**Computed maximum zone-centre phonon frequency without LO shift and density across crystals that contain lanthanum**

The table below lists the maximum zone-centre phonon frequency without LO shift and density of 12 crystals that contain lanthanum. All values were calculated with PBEsol in VASP 6.6.1.

| crystal | structure | max. phonon at Γ, no LO shift (cm⁻¹) | density (g/cm³) |
|---|---|---|---|
| LaSc2S4Br | P4/mmm | 314 | 3.17 |
| LaAlH6 | R-3m | 1623 | 3.82 |
| LaAlAsP | P3m1 | 330 | 4.04 |
| LiLaSi | P6_3/mmc | 430 | 4.30 |
| LaYS3 | P3m1 | 288 | 4.49 |
| La2AlSi | Amm2 | 342 | 5.27 |
| LaMg2Te3F | P-6m2 | 282 | 5.65 |
| LaSc2N3 | P-3m1 | 577 | 5.66 |
| LaScO3 | P3m1 | 576 | 5.68 |
| LaAl2Ag | P4/nmm | 243 | 5.93 |
| LaZrNO2 | Pmma | 886 | 6.47 |
| LaAl2BiO6 | R32 | 737 | 7.68 |

In the maximum zone-centre phonon frequency without LO shift column, the top value is found for LaAlH6 and the bottom value for LaAl2Ag, 1623 cm⁻¹ and 243 cm⁻¹ respectively. For this set of crystals, knowing the density says little about the maximum zone-centre phonon frequency without LO shift.